Crystals of space group P1: calculated Poisson's ratio and band gap

The table below lists the Poisson's ratio and band gap of 14 crystals of space group P1, all calculated with PBEsol in the unnamed plane-wave code.

```
crystal       Poisson's ratio  band gap (eV)
ZrTiSi2O8               0.040            4.2
Sc7Ga5Ge6O30            0.326            3.3
Cs3KTl4O4               0.266            1.3
AlGa3InBP6              0.250            1.1
AlGaCu2SeS3             0.318            1.0
Cd2SiGeAsP3             0.289            1.0
Ge3Se5O                 0.249            0.9
In4Te3S3                0.255            0.9
Mg2GeSnAs3P             0.312            0.8
Zn2Cd4Te5S              0.334            0.7
Ga4In2As3P3             0.261            0.6
Pb2BiSb3S6O6            0.333            0.4
Si8GeSn                 0.231            0.4
BeCu2GeTe3Se            0.292            0.0
```

Of all the crystals listed, Zn2Cd4Te5S has the highest Poisson's ratio (0.334) and ZrTiSi2O8 the lowest (0.040). Within this table, the band gap and the Poisson's ratio show no clear relation to each other. Taken as a group, the 3 crystals that contain silicon average 0.187 in Poisson's ratio, against 0.291 for all other entries.